### A look at films with (11-20) faces through their mean nearest-neighbour distance and surface energy

None of the numbers in this table were measured. They are the mean nearest-neighbour distance and surface energy of 12 films with (11-20) faces, computed with PET-OMat-S in UPET 0.3.1.

```
crystal            crystal structure   film  mean nearest-neighbour distance (Å)  surface energy (J/m²)
Ga2PN(11-20)                     R3m  7.1 Å                               2.0299                    0.5
LiNiSeS(11-20)                  P3m1  5.2 Å                               2.2969                    0.6
ZnSnN2(11-20)                    R3m  3.4 Å                               1.9477                    1.0
Ga3Sb2As(11-20)                 P3m1  6.3 Å                               2.5829                    0.5
AuPd(11-20)                     R-3m  4.2 Å                               2.7611                    1.3
ScVC2(11-20)                    R-3m  9.2 Å                               2.0185                    2.2
CoRh(11-20)                     R-3m  3.9 Å                               2.4623                    2.3
Al4InSb5(11-20)                  R3m  4.4 Å                               2.6645                    0.4
InBP2(11-20)                     R3m  9.1 Å                               2.1016                    0.1
Na2MnN2(11-20)                 P-3m1  4.5 Å                               1.9945                    0.2
GaIn4As3P2(11-20)                R3m  4.2 Å                               2.5174                    0.4
FeCo2(11-20)                   P-6m2  6.1 Å                               2.3574                    2.4
```

There is no evident pattern connecting the mean nearest-neighbour distance with the surface energy among these crystals. No crystal here exceeds FeCo2(11-20) in surface energy, which reaches 2.4 J/m², and none falls below InBP2(11-20), at 0.1 J/m².